## Computed formation energy, degree of spin polarisation near the Fermi level and density of states near the Fermi level for crystals that contain palladium

The table covers 15 crystals that contain palladium. Their formation energy, degree of spin polarisation near the Fermi level and density of states near the Fermi level were obtained from calculations with PBEsol in GPAW.

```json
[
  {"crystal": "CoPd3Pt2Si3 (Pm)", "formation energy (eV/atom)": -0.59, "degree of spin polarisation (%)": 56.6, "DOS within 0.2 eV of the Fermi level (states/eV per atom)": 0.52},
  {"crystal": "FePdB (Ima2)", "formation energy (eV/atom)": -0.10, "degree of spin polarisation (%)": 42.3, "DOS within 0.2 eV of the Fermi level (states/eV per atom)": 0.66},
  {"crystal": "Fe2Ni5Pd (Pmmm)", "formation energy (eV/atom)": -0.06, "degree of spin polarisation (%)": 59.3, "DOS within 0.2 eV of the Fermi level (states/eV per atom)": 0.74},
  {"crystal": "Mn2CoPdGe2 (P-6m2)", "formation energy (eV/atom)": -0.18, "degree of spin polarisation (%)": 15.6, "DOS within 0.2 eV of the Fermi level (states/eV per atom)": 0.75},
  {"crystal": "Co2Pd (CdI2 type)", "formation energy (eV/atom)": 0.08, "degree of spin polarisation (%)": 58.9, "DOS within 0.2 eV of the Fermi level (states/eV per atom)": 0.84},
  {"crystal": "Co3Pd (Imm2)", "formation energy (eV/atom)": 0.08, "degree of spin polarisation (%)": 68.0, "DOS within 0.2 eV of the Fermi level (states/eV per atom)": 0.89},
  {"crystal": "Co2Pd3Pt2Si (Pm)", "formation energy (eV/atom)": -0.14, "degree of spin polarisation (%)": 56.9, "DOS within 0.2 eV of the Fermi level (states/eV per atom)": 0.94},
  {"crystal": "FePd (P-3m1)", "formation energy (eV/atom)": 0.06, "degree of spin polarisation (%)": 67.3, "DOS within 0.2 eV of the Fermi level (states/eV per atom)": 1.01},
  {"crystal": "MnFe2Pd5Pt2 (P4mm)", "formation energy (eV/atom)": -0.06, "degree of spin polarisation (%)": 26.2, "DOS within 0.2 eV of the Fermi level (states/eV per atom)": 1.02},
  {"crystal": "Co6Pd (C2/m)", "formation energy (eV/atom)": 0.05, "degree of spin polarisation (%)": 72.2, "DOS within 0.2 eV of the Fermi level (states/eV per atom)": 1.04},
  {"crystal": "CoPd (C2/m)", "formation energy (eV/atom)": 0.07, "degree of spin polarisation (%)": 76.5, "DOS within 0.2 eV of the Fermi level (states/eV per atom)": 1.13},
  {"crystal": "CoNiPd2 (Cm)", "formation energy (eV/atom)": 0.05, "degree of spin polarisation (%)": 73.8, "DOS within 0.2 eV of the Fermi level (states/eV per atom)": 1.14},
  {"crystal": "Co2Pd (I4/mcm)", "formation energy (eV/atom)": 0.48, "degree of spin polarisation (%)": 76.9, "DOS within 0.2 eV of the Fermi level (states/eV per atom)": 1.24},
  {"crystal": "FePd2Ir (Heusler)", "formation energy (eV/atom)": 0.30, "degree of spin polarisation (%)": 0.5, "DOS within 0.2 eV of the Fermi level (states/eV per atom)": 1.44},
  {"crystal": "NiPd (P-3m1)", "formation energy (eV/atom)": 0.10, "degree of spin polarisation (%)": 74.3, "DOS within 0.2 eV of the Fermi level (states/eV per atom)": 1.95}
]
```

The formation energy follows the density of states near the Fermi level in most cases: a higher density of states near the Fermi level, a higher formation energy. Compare MnFe2Pd5Pt2 and Co2Pd (CdI2 type): density of states near the Fermi level 1.02 states/eV per atom and 0.84 states/eV per atom, formation energy −0.06 eV/atom and 0.08 eV/atom. Despite the higher density of states near the Fermi level, MnFe2Pd5Pt2 has the lower formation energy. Of the entries, 3 contain nickel. Their mean density of states near the Fermi level is 1.28 states/eV per atom, compared with 0.96 states/eV per atom for the remainder.